### Crystals that contain titanium compared by mean nearest-neighbour distance, minimum optical phonon frequency and maximum zone-centre phonon frequency without LO shift

Using SevenNet at the SevenNet-0+D3(BJ) level, we have calculated the mean nearest-neighbour distance, minimum optical phonon frequency and maximum zone-centre phonon frequency without LO shift of 20 crystals that contain titanium, and the table below sets them side by side.

```
crystal        structure  mean nearest-neighbour distance (Å)  min. optical phonon at Γ (cm⁻¹)  max. phonon at Γ, no LO shift (cm⁻¹)
SrTiAl2O6            R32                               1.9043                             −314                                   849
Ti2SnPb3O9          Cmmm                               2.1187                             −177                                   762
TiSnN2Cl2           Pmm2                               2.2177                             −160                                   705
ZrTiN2Cl2           Pmm2                               2.2122                             −101                                   590
Zr2TiPb3O9            Pm                               2.0708                              −73                                   718
ZrHfTi2Se8          Cmm2                               2.5406                              −29                                   255
TiSiO4              F222                               1.6896                               16                                  1099
TiSnS4             P-3m1                               2.4953                               32                                   337
ZrTiS4             P-3m1                               2.4912                               36                                   337
TiSnO4              Cmmm                               1.9898                               57                                   748
HfTi2VO8              Cm                               1.8824                               57                                   798
Ti2BrN2Cl           Pmm2                               2.1727                               59                                   535
Ti2SiSnO8           Cmm2                               1.8776                               79                                   809
Ba3HfTi2O9          Cmm2                               2.1246                               86                                   743
Ba3Ti2SnO9          Cmm2                               2.1245                               87                                   712
Ba2ZrTiO6          Fm-3m                               2.1900                              112                                   776
TiZn2SnO6             R3                               1.9716                              116                                   648
TiSiN2O               Cc                               1.7116                              136                                   914
TiPdGe      half-Heusler                               2.5491                              178                                   202
MgTiO3               R3c                               1.8972                              222                                   766
```

On the whole, crystals with a larger mean nearest-neighbour distance tend to have a lower maximum zone-centre phonon frequency without LO shift, although the trend is not without exceptions. Ba2ZrTiO6 is one case that doesn't fit. Its mean nearest-neighbour distance of 2.1900 Å is larger than the 1.9716 Å of TiZn2SnO6. Its maximum zone-centre phonon frequency without LO shift of 776 cm⁻¹ is higher than the 648 cm⁻¹ of TiZn2SnO6. The mean nearest-neighbour distance is largest for TiPdGe, where it reaches 2.5491 Å, and smallest for TiSiO4, where it comes to 1.6896 Å.

As we read down the table of phonon frequencies, we should keep in mind that a negative value denotes an imaginary frequency, and that this signals an unstable structure in the form considered.